For 6 crystals that contain indium, the following table gives the Poisson's ratio, formation energy and density. These values come from calculations with MACE-MPA-0, carried out in MACE.

```
crystal     structure  Poisson's ratio  formation energy (eV/atom)  density (g/cm³)
In3Au2          P-3m1             0.43                     -0.1891           10.224
In2Au2SnSb       Amm2             0.43                     -0.1589            9.254
In4GeO8          C2/m             0.27                     -1.6560            5.961
Ga2In2GeO8       C2/m             0.32                     -1.8485            5.615
AlGa2InS6          R3             0.38                     -0.6020            4.056
AlGaInP3           Cm             0.29                     -0.4056            3.708
```

The table suggests that the Poisson's ratio follows the formation energy in the same direction, so that a higher formation energy generally goes along with a higher Poisson's ratio. A counterexample is provided by In4GeO8, whose formation energy of -1.6560 eV/atom is higher than the -1.8485 eV/atom of Ga2In2GeO8, while its Poisson's ratio (0.27) is nevertheless lower than the 0.32 of Ga2In2GeO8.